Crystals that contain titanium: volume per atom and effective electron mass

Below are 16 crystals that contain titanium with their volume per atom and effective electron mass. I computed every value in GPAW at the r2SCAN level.

| crystal | volume per atom (Å³) | electron mass (mₑ) |
|---|---|---|
| Mg2TiGeO6 (R3) | 10.01 | 1.569 |
| ZrTi3O8 (Immm) | 11.03 | 1.061 |
| CaTiO3 (Pnma) | 11.21 | 0.764 |
| TiSiC2 (P3m1) | 11.68 | 0.746 |
| TiSiC2 (P6_3mc) | 11.74 | 0.694 |
| NaTi2BiO6 (R3) | 11.81 | 1.465 |
| BaSrTi2O6 (P4/mmm) | 12.42 | 0.617 |
| TiC (zinc blende) | 13.14 | 0.565 |
| La4HfTi3O14 (R-3m) | 13.26 | 1.109 |
| TiMnAlPt (F-43m) | 13.70 | 0.888 |
| Ba2HfTiO6 (P4/mmm) | 13.79 | 0.722 |
| Ba2ZrTiO6 (P4mm) | 13.99 | 0.680 |
| Ba2TiPbO6 (Amm2) | 14.63 | 0.458 |
| TiO2 (P6_222) | 19.74 | 1.216 |
| NaLiTiCu2Se4 (P-42m) | 23.62 | 1.361 |
| TiGeSn2Se4S4 (C2) | 28.48 | 0.896 |

In this table I see no clear relation between the effective electron mass and the volume per atom. The 4 crystals that contain barium have a mean effective electron mass of 0.619 mₑ, the others one of 1.028 mₑ.